## Calculated gap between filled and empty levels and maximum atomic spin moment of point defects in crystals that contain selenium

Calculations with HSE06 in VASP 6.6.1 supply the gap between filled and empty levels and maximum atomic spin moment of the 9 point defects in crystals that contain selenium gathered in the following table. Prior to the calculations, PBEsol was used to relax the crystal structures.

```
crystal     crystal structure                                                            defect  gap between filled and empty levels (eV)  max. spin moment of an atom (μB)
In2SeS                      –                                 Sb-doped, sheet, cell of 32 atoms                                      0.79                               0.3
Mo4Te4SeS3                  –  Mo vacancy (next to 2 S, 1 Se and 3 Te), sheet, cell of 35 atoms                                      0.49                               0.4
ZnSe                 wurtzite                  5.56% Cu, +2% biaxial strain in the (0001) plane                                      0.37                               0.3
BiSbTe2Se                   –                                 Si-doped, sheet, cell of 20 atoms                                      0.25                               0.2
Pb4SeS3                  R-3m                                      Se vacancy, cell of 31 atoms                                      0.18                               0.0
BiSbSe3                     –         Sb-on-Se antisite (next to 3 Sb), sheet, cell of 35 atoms                                      0.17                               0.1
Ge2SnTe2Se               P3m1                                                           12.5% B                                      0.17                               0.2
HfSe2                       –                                                   7.14% Br, sheet                                      0.00                               0.1
ZnCdHgSe3                Imm2                                      Hg vacancy, cell of 29 atoms                                      0.00                               0.1
```

- For the 3 crystals that contain sulfur, the gap between filled and empty levels averages 0.49 eV, whereas the other crystals average 0.16 eV.
- Broadly, the gap between filled and empty levels and the maximum atomic spin moment move in the same direction: the larger the one, the larger the other, with some exceptions.
- For the Se vacancy in Pb4SeS3, the gap between filled and empty levels of 0.18 eV exceeds the 0.00 eV of HfSe2 with 7.14% Br, yet its maximum atomic spin moment is smaller, 0.0 μB against 0.1 μB, contrary to the trend.